**Values of formation energy and density for crystals of space group P4/mmm**

We calculated the formation energy and density of 13 crystals of space group P4/mmm with PET-OMat-S, using UPET 0.3.1, and collected the results in this table.

| crystal | formation energy (eV/atom) | density (g/cm³) |
|---|---|---|
| MgCdS2 | −0.95 | 4.27 |
| NbAl3Ni2 | −0.56 | 5.93 |
| Sn2TeSe | −0.34 | 6.07 |
| La2ZnAg | −0.31 | 6.86 |
| Al4NiCu3 | −0.30 | 5.76 |
| V2AlFe3 | −0.29 | 6.97 |
| TiAlCu2 | −0.21 | 6.06 |
| Mn3Zn2Ga | −0.04 | 7.44 |
| Fe3Co | −0.04 | 8.18 |
| FeNi6Pd | −0.03 | 9.29 |
| Hg3PtTeSe3 | 0.03 | 10.16 |
| Cu2AgN | 0.34 | 6.56 |
| InRe6GeC2 | 0.50 | 15.71 |

The highest density in the table belongs to InRe6GeC2, at 15.71 g/cm³, and the lowest density belongs to MgCdS2, at 4.27 g/cm³. Crystals with a higher formation energy tend to have a higher density as well. Compare Cu2AgN with Fe3Co. Although the formation energy of Cu2AgN is higher (0.34 eV/atom against −0.04 eV/atom), its density is lower, at 6.56 g/cm³ against 8.18 g/cm³.